Crystals that contain barium: calculated minimum optical phonon frequency and band gap

This table gives the minimum optical phonon frequency and band gap of 13 crystals that contain barium. Every value was computed with PBEsol using VASP.

\begin{tabular}{lrrr}
\hline
crystal & structure & min. optical phonon at Γ (cm⁻¹) & band gap (eV) \\
\hline
BaSiCO & P3m1 & 110.8 & 0.0 \\
Ba2ScTaO6 & Fm-3m & 85.9 & 3.0 \\
BaCa2As2 & P-3m1 & 75.6 & 1.3 \\
BaIn2 & P4/nmm & 55.3 & 0.0 \\
BaPd2Sb2 & P4/mmm & 49.4 & 0.0 \\
Ba5Se4S & Immm & 49.2 & 1.8 \\
BaWS4 & I4\_1/a & -26.3 & 1.4 \\
BaNaHfNbO6 & F-43m & -45.7 & 2.4 \\
BaNaZrNbO6 & F-43m & -60.2 & 2.3 \\
Ba2ZnWS6 & Fm-3m & -98.0 & 0.0 \\
Ba2YNbO6 & Fm-3m & -103.2 & 3.0 \\
BaHgCl2F2 & R-3m & -118.1 & 2.3 \\
Ba3PN & Pm-3m & -196.1 & 0.0 \\
\hline
\end{tabular}

Between band gap and minimum optical phonon frequency, the table shows no evident link. BaSiCO has the highest minimum optical phonon frequency in the table, at 110.8 cm⁻¹, and Ba3PN the lowest, at -196.1 cm⁻¹. Negative entries in the phonon table denote imaginary frequencies, which indicate that the structure is not stable in this form.